### Maximum atomic spin moment, distance to the site's neighbours and change in volume per atom across point defects in crystals that contain silicon

Here we have 10 point defects in crystals that contain silicon, and for each one the table lists the maximum atomic spin moment, distance to the site's neighbours and change in volume per atom, all calculated with PBE in VASP 6.6.1.

| crystal | crystal structure | defect | max. spin moment of an atom (μB) | mean distance to neighbours (Å) | change in volume (%) |
|---|---|---|---|---|---|
| Si3SnO8 | P2/m | 12.5% N | 0.558 | 1.97 | 1.71 |
| SiO2 | P3_221 | 16.7% Al | 0.192 | 1.74 | 7.14 |
| GdRu2Si2 | I4/mmm | 25% Au | 6.782 | 2.52 | 1.49 |
| SiC | P6_3mc | V-doped, cell of 48 atoms | 0.916 | 1.97 | 0.71 |
| FeCo2Si | Heusler | Al-doped, cell of 32 atoms | 2.800 | 2.48 | 0.59 |
| TiSiO4 | C2 | P-doped, cell of 36 atoms | 0.373 | 2.25 | 0.62 |
| YNbSi2O8 | I-4 | In-doped, cell of 24 atoms | 0.188 | 2.11 | 8.44 |
| MgSiN2 | Pna2_1 | 12.5% O | 0.219 | 1.83 | 3.52 |
| K2CdSiSe4 | I-4 | Bi-doped, cell of 32 atoms | 0.331 | 2.94 | 2.20 |
| Mn5Si3 | P6_3/mcm | 5% Co | 2.769 | 2.40 | -0.32 |

- Nothing in the table has a maximum atomic spin moment above that of GdRu2Si2 with 25% Au, 6.782 μB, or below that of In-doped YNbSi2O8, 0.188 μB.
- There's a trend here: go to a larger maximum atomic spin moment and the change in volume per atom tends to be smaller.
- One exception is GdRu2Si2 with 25% Au against P-doped TiSiO4: GdRu2Si2 with 25% Au has the larger maximum atomic spin moment (6.782 μB against 0.373 μB), yet its change in volume per atom is larger, 1.49 % against 0.62 %.
- The 4 crystals that contain oxygen have a mean maximum atomic spin moment of 0.328 μB, and the rest a mean of 2.303 μB.